### Computed values of electron affinity and ionisation energy for sheets that contain sulfur

The following values of electron affinity and ionisation energy were computed for 17 sheets that contain sulfur. All calculations were performed with PBE+D3(BJ) in VASP.

| crystal | form | electron affinity (eV) | ionisation energy (eV) |
|---|---|---|---|
| Sn3Se4S2 | single layer | 5.2 | 5.968 |
| Re3S4Cl | single layer | 5.3 | 6.757 |
| TiSnS4 | single layer | 6.3 | 6.311 |
| Zr2HfS6 | 2 layers | 5.3 | 6.344 |
| GeS2 | 3 layers | 4.4 | 5.621 |
| Hf3TiS8 | 3 layers | 5.6 | 6.174 |
| TiS2 | 3 layers | 6.1 | 6.251 |
| Ga3Se2S | 2 layers | 4.0 | 5.598 |
| Sb4Te4SeS | single layer | 4.2 | 4.892 |
| Ga3InSe2S2 | 2 layers | 4.1 | 5.688 |
| Ti2Sn3S10 | single layer | 5.5 | 6.360 |
| ZrS2 | parallel, S over S | 5.4 | 6.378 |
| TaNbWS6 | 2 layers | 5.7 | 5.787 |
| GaS | 4 layers | 3.9 | 5.711 |
| In2SeS | single layer | 4.4 | 6.166 |
| TiS3 | 2 layers | 5.1 | 5.383 |
| SiS2 | single layer | 3.8 | 5.514 |

On the whole, a larger electron affinity is accompanied by a higher ionisation energy, though some exceptions occur. The trend does not hold for TiS2 and Re3S4Cl: although TiS2 has the larger electron affinity of the two (6.1 eV against 5.3 eV), its ionisation energy of 6.251 eV is lower than the 6.757 eV of Re3S4Cl. The highest ionisation energy in the table is found for Re3S4Cl, at 6.757 eV, and the lowest ionisation energy for Sb4Te4SeS, at 4.892 eV.